Below are 15 crystals that contain nickel. For each one, the table gives Poisson's ratio, Young's modulus and elastic constant C11. The values come from SevenNet-0 calculations in SevenNet.

\begin{tabular}{lrrr}
\hline
crystal & Poisson's ratio & Young's modulus (GPa) & C11 (GPa) \\
\hline
Ti2CoNi2Si4 (P3m1) & 0.452 & 43.6 & 210.98 \\
Ni2CuPt12 (I4/m) & 0.404 & 124.2 & 265.84 \\
MnFe2Ni9 (P-3m1) & 0.354 & 157.6 & 274.04 \\
ZnInNiSn (P3m1) & 0.389 & 50.5 & 95.63 \\
Hf2FeNiO6 (R3) & 0.393 & 80.0 & 206.91 \\
InNi2CuBi (P3m1) & 0.401 & 43.9 & 119.88 \\
Ni2CuS4 (spinel) & 0.372 & 84.3 & 138.54 \\
TiNiSn (half-Heusler) & 0.370 & 95.7 & 186.44 \\
VNiSi (half-Heusler) & 0.393 & 109.9 & 214.97 \\
NiAgIr2 (P4mm) & 0.353 & 165.1 & 320.85 \\
Al3NiCu (P3m1) & 0.376 & 94.7 & 171.44 \\
Al6Co2NiRu3 (P-3m1) & 0.378 & 144.2 & 278.98 \\
Fe2NiPt (P3m1) & 0.411 & 126.8 & 292.56 \\
MnFeCo3Ni3 (R-3m) & 0.339 & 124.6 & 213.70 \\
Ni2Mo (P6\_3/mmc) & 0.370 & 187.9 & 352.91 \\
\hline
\end{tabular}

Compare Young's modulus and elastic constant C11. In most cases, the crystal with the higher Young's modulus also has the higher elastic constant C11. Compare Ni2CuS4 with Ti2CoNi2Si4. Ni2CuS4 has the higher Young's modulus: 84.3 GPa against 43.6 GPa. Its elastic constant C11 is lower, though: 138.54 GPa against 210.98 GPa. A further exception is MnFe2Ni9 compared with Fe2NiPt. MnFe2Ni9 has a higher Young's modulus (157.6 GPa vs. 126.8 GPa), but its elastic constant C11 is lower (274.04 GPa vs. 292.56 GPa). Split the table in two. The 4 crystals that contain copper have a mean elastic constant C11 of 173.92 GPa. The rest have a mean of 240.72 GPa. The highest elastic constant C11 in the table belongs to Ni2Mo. The lowest belongs to ZnInNiSn.